## Calculated values of Fermi velocity and density of states near the Fermi level for crystals of four elements

The following table holds the Fermi velocity and density of states near the Fermi level of 8 crystals of four elements. Each value was obtained from a rev-vdW-DF2 calculation in CP2K. The calculations start from structures relaxed with another method, PBEsol.

```
crystal   structure  mean Fermi velocity (×10⁵ m/s)  DOS within 0.2 eV of the Fermi level (states/eV per atom)
SnGeSiC        Pmm2                             8.7                                                      0.259
HfTaCN          R3m                             7.9                                                      0.288
CuAgAuSn       P3m1                             9.3                                                      0.379
ZnPdRuPb       P4mm                             4.9                                                      0.423
CoRuSiGe       P4mm                             2.5                                                      0.682
ZrTaZnIr       P4mm                             3.5                                                      0.801
ZrTaZnPt       P4mm                             3.8                                                      0.905
ZrTaZnPd       P4mm                             3.5                                                      0.973
```

Crystals with a higher Fermi velocity tend to have a lower density of states near the Fermi level. ZrTaZnPt and CoRuSiGe form an exception. The Fermi velocity of ZrTaZnPt (3.8 ×10⁵ m/s) is higher than that of CoRuSiGe (2.5 ×10⁵ m/s). Even so, the density of states near the Fermi level of ZrTaZnPt (0.905 states/eV per atom) is higher than that of CoRuSiGe (0.682 states/eV per atom). For the 3 crystals that contain zirconium, the mean density of states near the Fermi level is 0.893 states/eV per atom. It is 0.406 states/eV per atom for all other crystals.